# Summary of distance to the site's neighbours and change in volume per atom for magnesium-doped crystals that contain nitrogen

This memo covers 10 magnesium-doped crystals that contain nitrogen. Their distance to the site's neighbours and change in volume per atom were calculated with VASP using PBEsol, and the results are tabulated below.

```
crystal     crystal structure                                                                defect  mean distance to neighbours (Å)  change in volume (%)
Al2GaN3                Cmc2_1                                            Mg-doped, cell of 24 atoms                             2.04                   1.1
GaAlN2                   P3m1                                            Mg-doped, cell of 36 atoms                             2.05                   1.2
ZnGeN2                   R-3m                                            Mg-doped, cell of 28 atoms                             2.21                   0.0
YSc4N5                   C2/m                                            Mg-doped, cell of 30 atoms                             2.31                  -0.1
Al2Ga3InN6               P3m1                                            Mg-doped, cell of 36 atoms                             2.08                   1.3
AlGa3P2N2                P3m1                                            Mg-doped, cell of 32 atoms                             2.17                   0.2
Al2PN                    P3m1    Mg-doped, +1% biaxial strain in the (0001) plane, cell of 36 atoms                             2.01                   1.2
AlN                  wurtzite  Mg-doped, −0.5% biaxial strain in the (0001) plane, cell of 36 atoms                             2.03                   0.8
Ga4PN3                   P3m1                                            Mg-doped, cell of 32 atoms                             2.05                   0.3
InN                  wurtzite                                            Mg-doped, cell of 36 atoms                             2.10                  -0.9
```

The data suggest that the distance to the site's neighbours is generally smaller for crystals with a larger change in volume per atom. Mg-doped Al2Ga3InN6 and Mg-doped AlN are an exception: the change in volume per atom of Mg-doped Al2Ga3InN6 is larger (1.3 % against 0.8 %), but its distance to the site's neighbours of 2.08 Å is larger than that of Mg-doped AlN (2.03 Å). The comparison of Mg-doped ZnGeN2 with Mg-doped InN also runs counter to the pattern. The change in volume per atom is larger for Mg-doped ZnGeN2 (0.0 % against -0.9 %), whereas the distance to the site's neighbours of Mg-doped ZnGeN2 is larger (2.21 Å against 2.10 Å). The 6 crystals that contain aluminium have a mean distance to the site's neighbours of 2.06 Å, against 2.17 Å for the remainder. The distance to the site's neighbours ranges from 2.01 Å for Mg-doped Al2PN to 2.31 Å for Mg-doped YSc4N5.